This table collects calculated minimum direct gaps for 17 crystals of two elements, obtained with PBE in ABINIT. Before these calculations, all structures had been relaxed with PBE+D3(BJ). Unlike the other columns, the mean atomic mass comes directly from the formula, not from the calculations.

| crystal | minimum direct gap (eV) | mean atomic mass (u) |
|---|---|---|
| HfSe2 (CdI2 type) | 1.389 | 112.14 |
| GaTe (P-6m2) | 0.458 | 98.66 |
| SnSe2 (P6_3mc) | 0.529 | 92.22 |
| MoSe2 (P6_3/mmc) | 1.464 | 84.63 |
| WS2 (P6_3/mmc) | 1.837 | 82.65 |
| WS2 (R3m) | 1.925 | 82.65 |
| HfS2 (CdI2 type) | 1.799 | 80.87 |
| GaSe (P6_3mc) | 0.800 | 74.35 |
| Sb2S3 (R-3m) | 0.208 | 67.94 |
| CaBr2 (rutile) | 4.416 | 66.63 |
| CaBr2 (Pnnm) | 4.520 | 66.63 |
| MoS2 (R3m) | 1.772 | 53.36 |
| GaS (P-6m2) | 1.608 | 50.89 |
| Nb2O5 (C2/c) | 2.775 | 37.97 |
| Nb2O5 (P2_1/m) | 2.873 | 37.97 |
| Nb2O5 (C2/m) | 2.905 | 37.97 |
| AlCl3 (C2/m) | 5.205 | 33.33 |

The minimum direct gap ranges from 0.208 eV for Sb2S3 to 5.205 eV for AlCl3. As a tendency, minimum direct gap and mean atomic mass move in opposite directions across these crystals.

MoSe2 has a larger minimum direct gap than Sb2S3 (1.464 eV against 0.208 eV), yet its mean atomic mass is higher: 84.63 u against 67.94 u. The tendency also fails for WS2 (R3m) relative to GaS: despite a larger minimum direct gap (1.925 eV against 1.608 eV), WS2 (R3m) shows a higher mean atomic mass, namely 82.65 u against 50.89 u. Averaged over the 3 crystals that contain gallium, the minimum direct gap is 0.955 eV, compared with 2.401 eV for the rest.